### Calculated band gap and effective electron mass of crystals of four elements

For 9 crystals of four elements, the band gap and effective electron mass were calculated with PBE in VASP 6.6.1. The results follow. All structures had been relaxed with PBEsol before these calculations. The mean atomic mass is not a computed result. It follows from the chemical formula.

```json
[
  {"crystal": "Sr2ZrPbO6", "structure": "Pmm2", "mean atomic mass (u)": 57, "band gap (eV)": 1.07, "electron mass (mₑ)": 0.302},
  {"crystal": "ZrHfSn2O6", "structure": "R3m", "mean atomic mass (u)": 60, "band gap (eV)": 2.75, "electron mass (mₑ)": 0.403},
  {"crystal": "Li2CdSnS4", "structure": "Pmn2_1", "mean atomic mass (u)": 47, "band gap (eV)": 2.06, "electron mass (mₑ)": 0.273},
  {"crystal": "Cs2Pb2Br3Cl3", "structure": "Pmmm", "mean atomic mass (u)": 103, "band gap (eV)": 1.60, "electron mass (mₑ)": 0.206},
  {"crystal": "Hf2SiSnO8", "structure": "I-4m2", "mean atomic mass (u)": 53, "band gap (eV)": 3.59, "electron mass (mₑ)": 0.542},
  {"crystal": "CdHClO", "structure": "P6_3mc", "mean atomic mass (u)": 41, "band gap (eV)": 2.59, "electron mass (mₑ)": 0.312},
  {"crystal": "MgZnIn4O8", "structure": "F-43m", "mean atomic mass (u)": 48, "band gap (eV)": 1.69, "electron mass (mₑ)": 0.216},
  {"crystal": "Si2GeSnO8", "structure": "Pm", "mean atomic mass (u)": 31, "band gap (eV)": 2.37, "electron mass (mₑ)": 0.332},
  {"crystal": "KLiTa2O6", "structure": "R32", "mean atomic mass (u)": 50, "band gap (eV)": 2.61, "electron mass (mₑ)": 0.490}
]
```

A larger effective electron mass generally goes with a larger band gap. Sr2ZrPbO6 and MgZnIn4O8 depart from this. Sr2ZrPbO6 has the larger effective electron mass (0.302 mₑ against 0.216 mₑ), yet its band gap is smaller (1.07 eV against 1.69 eV).